# Table of volume per atom, estimated Vickers hardness and transverse speed of sound for crystals that contain indium

For 10 crystals that contain indium, the volume per atom, estimated Vickers hardness and transverse speed of sound were calculated with r2SCAN+D3(BJ)-ATM in the unnamed plane-wave code and are given in the table.

```
crystal            volume per atom (Å³)  estimated Vickers hardness (GPa)  transverse speed of sound (km/s)
AlIn2N3 (Cm)                       13.6                                11                              3.48
AlGaIn4N6 (Cm)                     13.8                                11                              3.34
GaIn2N3 (Cm)                       14.0                                11                              3.21
Al2InSbP2 (P3m1)                   24.7                                 6                              3.08
InP (zinc blende)                  25.5                                 5                              2.69
GaIn3As3P (Amm2)                   26.0                                 5                              2.51
In3AsP2 (Imm2)                     26.3                                 5                              2.54
In4SbP3 (P-43m)                    27.6                                 5                              2.45
GaIn3SbAs3 (Amm2)                  28.4                                 4                              2.26
In2SbP (P-4m2)                     29.9                                 4                              2.25
```

The transverse speed of sound ranges from 2.25 km/s for In2SbP to 3.48 km/s for AlIn2N3. A tendency is seen for the transverse speed of sound to be lower in crystals whose volume per atom is larger. In3AsP2 does not follow this tendency. Compared with GaIn3As3P, it has the larger volume per atom (26.3 Å³ against 26.0 Å³), but the higher transverse speed of sound (2.54 km/s against 2.51 km/s). A mean transverse speed of sound of 3.34 km/s is found for the 3 crystals that contain nitrogen, compared with 2.54 km/s for the rest.